For 8 crystals of space group R-3m, we report the band gaps as obtained from calculations with HSE06+D3(BJ), run in VASP 6.6.1. The crystal structures used here had already been relaxed with PBEsol before these calculations were run. The mean atomic mass listed here follows from the formula and is therefore independent of the calculations.

| crystal | mean atomic mass (u) | band gap (eV) |
|---|---|---|
| Mg3ZnO4 | 25.29 | 5.137 |
| MgZnO2 | 30.42 | 4.050 |
| Sr2HN | 47.56 | 2.764 |
| Al4C3 | 20.57 | 2.186 |
| Na7AgO4 | 27.73 | 2.071 |
| Cu7AgO4 | 51.39 | 1.944 |
| LiSbTe2 | 95.97 | 1.020 |
| AgSbTe2 | 121.21 | 0.000 |

The band gap is largest for Mg3ZnO4, with 5.137 eV, and smallest for AgSbTe2, with 0.000 eV. A larger band gap mostly goes together with a lower mean atomic mass in this set, with some exceptions. An example that runs the other way is MgZnO2, whose band gap of 4.050 eV is larger than the 2.186 eV of Al4C3, while its mean atomic mass, 30.42 u, is higher than the 20.57 u found for Al4C3. A further exception is Sr2HN, which has a larger band gap than Na7AgO4 (2.764 eV against 2.071 eV), yet its mean atomic mass, at 47.56 u, is higher than that of Na7AgO4, which is 27.73 u.